Computed band gap and ionisation energy for films with (001) faces

This table brings together 7 films with (001) faces and reports their band gap and ionisation energy, which we compute with PBE+D3(BJ) in SIESTA. A prior relaxation with PBEsol supplies the crystal structures for these calculations.

<table>
<tr><th>crystal</th><th>crystal structure</th><th>film</th><th>band gap (eV)</th><th>ionisation energy (eV)</th></tr>
<tr><td>ZnSb2O6(001)</td><td>P4_2/mnm</td><td>14.0 Å</td><td>0.7</td><td>6.90</td></tr>
<tr><td>BaSeS3(001)</td><td>P2_1/m</td><td>20.4 Å</td><td>0.9</td><td>4.64</td></tr>
<tr><td>MgSn2O5(001)</td><td>Cmcm</td><td>15.3 Å</td><td>1.0</td><td>6.30</td></tr>
<tr><td>ZnSnO3(001)</td><td>C2/m</td><td>17.7 Å</td><td>1.3</td><td>7.46</td></tr>
<tr><td>Si3GeO8(001)</td><td>Immm</td><td>9.1 Å</td><td>2.1</td><td>7.46</td></tr>
<tr><td>GeO2(001)</td><td>P4_12_12</td><td>9.0 Å</td><td>2.3</td><td>7.87</td></tr>
<tr><td>SiO2(001)</td><td>P4_12_12</td><td>5.3 Å</td><td>3.5</td><td>7.72</td></tr>
</table>

Of all entries, GeO2(001) shows the highest ionisation energy (7.87 eV), while BaSeS3(001) shows the lowest (4.64 eV). The ionisation energy and the band gap mostly rise together in this table. ZnSb2O6(001) and BaSeS3(001) run against this trend: ZnSb2O6(001) has the higher ionisation energy (6.90 eV against 4.64 eV), yet its band gap is smaller, 0.7 eV against 0.9 eV.